The formation energy and mean nearest-neighbour distance in this table come from PBE calculations in GPAW and cover 9 crystals that contain tin.

\begin{tabular}{lrrr}
\hline
crystal & structure & formation energy (eV/atom) & mean nearest-neighbour distance (Å) \\
\hline
CdSnO2 & I4mm & -1.18 & 2.1870 \\
Si4Ge5Sn2C & P3m1 & 0.31 & 2.3513 \\
Si5Ge2Sn & Pm & 0.07 & 2.4109 \\
Si3Ge4Sn & Cm & 0.08 & 2.4488 \\
CoNiSn4 & P4/nmm & -0.12 & 2.6874 \\
SnPb2Se4 & Ama2 & -0.43 & 2.7054 \\
SiSn3 & P-4m2 & 0.11 & 2.7111 \\
InCu6Sn & P4/mmm & 0.03 & 2.7358 \\
Cu3Ag3Sn2 & Amm2 & 0.03 & 2.7506 \\
\hline
\end{tabular}

- Between mean nearest-neighbour distance and formation energy there is no clear pattern in this table.
- For the crystals that contain silicon, 4 in all, the formation energy averages 0.14 eV/atom. For the remaining ones it averages -0.33 eV/atom.
- The highest formation energy in the table belongs to Si4Ge5Sn2C (0.31 eV/atom), the lowest to CdSnO2 (-1.18 eV/atom).